Calculated formation energy and volume per atom for crystals of space group Pmm2

Calculations with PET-OMAD-S in UPET give the formation energy and volume per atom shown here. The set holds 8 crystals of space group Pmm2. One column is different. The mean atomic mass comes from the formula, not from the calculations.

```
crystal     mean atomic mass (u)  formation energy (eV/atom)  volume per atom (Å³)
ZrNbSiGe                   71.21                     −0.5046                17.178
TaNb3P4                    72.95                     −1.0836                15.540
TiNbSiGe                   60.37                     −0.4878                15.601
InBSbP                     69.59                      0.1753                21.249
AlGaIn2P4                  56.28                     −0.3276                22.716
AlGa3Sb2P2                 67.70                     −0.2216                24.120
HfNbSiGe                   93.03                     −0.4583                16.955
Ag3Au3Sn2                 143.99                      0.0457                18.771
```

Of all the crystals here, InBSbP has the highest formation energy. Its value is 0.1753 eV/atom. The lowest formation energy is that of TaNb3P4, −1.0836 eV/atom. Look at formation energy and volume per atom side by side. A higher formation energy usually comes with a larger volume per atom. InBSbP goes against this. Its formation energy is higher than that of AlGa3Sb2P2, 0.1753 eV/atom against −0.2216 eV/atom. Yet its volume per atom is smaller: 21.249 Å³ against 24.120 Å³. This is not the only exception. Ag3Au3Sn2 has a higher formation energy than AlGaIn2P4, at 0.0457 eV/atom against −0.3276 eV/atom. But the volume per atom of Ag3Au3Sn2 is smaller than that of AlGaIn2P4: 18.771 Å³ compared with 22.716 Å³. In the series TiNbSiGe −0.4878 eV/atom, ZrNbSiGe −0.5046 eV/atom, HfNbSiGe −0.4583 eV/atom, only one element is replaced, down the same group. The formation energy goes up at some steps and down at others. A mean formation energy of −0.6336 eV/atom holds for the 4 crystals that contain niobium. The remaining crystals average −0.0820 eV/atom.

Not all of these crystals may be possible to make. The calculations do not settle this, and some exist only on paper.